Below are calculated values of the Young's modulus, maximum zone-centre phonon frequency without LO shift and longitudinal speed of sound for 10 crystals of space group Fmmm. The method throughout was PET-MAD-S 1.6, run in UPET.

| crystal | Young's modulus (GPa) | max. phonon at Γ, no LO shift (cm⁻¹) | longitudinal speed of sound (km/s) |
|---|---|---|---|
| W3Mo2Si10 | 408 | 443 | 7.13 |
| VW2Si4Ge2 | 364 | 416 | 6.54 |
| NbW6 | 282 | 198 | 4.54 |
| WMo6 | 263 | 216 | 5.32 |
| NbW2Mo2 | 242 | 204 | 4.84 |
| NbMo4 | 222 | 213 | 5.37 |
| Nb2W3 | 214 | 188 | 4.47 |
| Nb2F | 172 | 494 | 5.83 |
| Nb3W2 | 153 | 179 | 4.27 |
| Ta2Mo | 151 | 176 | 3.93 |

For longitudinal speed of sound, the extremes are W3Mo2Si10 at 7.13 km/s and Ta2Mo at 3.93 km/s, the former being the highest and the latter the lowest in the set. There is a general tendency in the table for a higher longitudinal speed of sound to go with a higher maximum zone-centre phonon frequency without LO shift, although it does not hold for every pair. W3Mo2Si10 goes against this: its longitudinal speed of sound is higher than that of Nb2F (7.13 km/s against 5.83 km/s), yet its maximum zone-centre phonon frequency without LO shift is lower (443 cm⁻¹ against 494 cm⁻¹).